For 12 point defects in crystals that contain tellurium, change in volume per atom and distance to the site's neighbours were calculated with PBEsol in VASP 6.6.1 and are tabulated below.

\begin{tabular}{lrrrr}
\hline
crystal & crystal structure & defect & change in volume (\%) & mean distance to neighbours (Å) \\
\hline
MgZn3Hg2Te6 & Cm & 16.7\% As & -4.059 & 2.5432 \\
CdTe & zinc blende & 25\% Si & -6.657 & 2.5698 \\
Zn2TeS & R3m & 12.5\% Ga & 2.161 & 2.5844 \\
CuAgHgSnTe4 & I-4 & Pd-doped, cell of 40 atoms & 0.330 & 2.5848 \\
PdTeSe & P3m1 & Br-doped, cell of 27 atoms & -0.056 & 2.6298 \\
Li2Te & antifluorite & 12.5\% As & -2.625 & 2.6483 \\
Zn4BeTe4Se & R3m & Al-doped, cell of 30 atoms & 1.168 & 2.6485 \\
ZnHgTeSe & P3m1 & Sb-doped, cell of 36 atoms & -0.529 & 2.6647 \\
Hg4Te3Se & P-43m & 16.7\% Sb & -0.774 & 2.7153 \\
MgTe & wurtzite & 25\% Ga & -0.947 & 2.7406 \\
GaInTe2 & R-3m & Mg-doped, cell of 28 atoms & -0.731 & 2.9620 \\
Sb4Te5Se & P1 & Bi-doped, cell of 40 atoms & -0.325 & 3.0568 \\
\hline
\end{tabular}

Sorting by the change in volume per atom gives no clear trend in the distance to the site's neighbours.